We calculate the effective electron mass and band gap of 6 crystals that contain oxygen with TPSS, using VASP, and collect the results in the table below. We first relax all structures with PBEsol and then run the calculations on them.

```
crystal,structure,electron mass (mₑ),band gap (eV)
Nb2Cd2O7,Fd-3m,0.3,2.134
Lu2ScAlO6,I4/m,0.5,3.649
V2Cd2O7,Fd-3m,0.7,1.493
GeTeO4,Cmmm,0.8,0.504
Sr3VMnO8,R3m,1.9,1.496
LiClO3,P2_1/m,3.6,5.310
```

LiClO3 gives the largest band gap, 5.310 eV. At the other end, GeTeO4 gives 0.504 eV. In this table the effective electron mass and the band gap show no clear relation.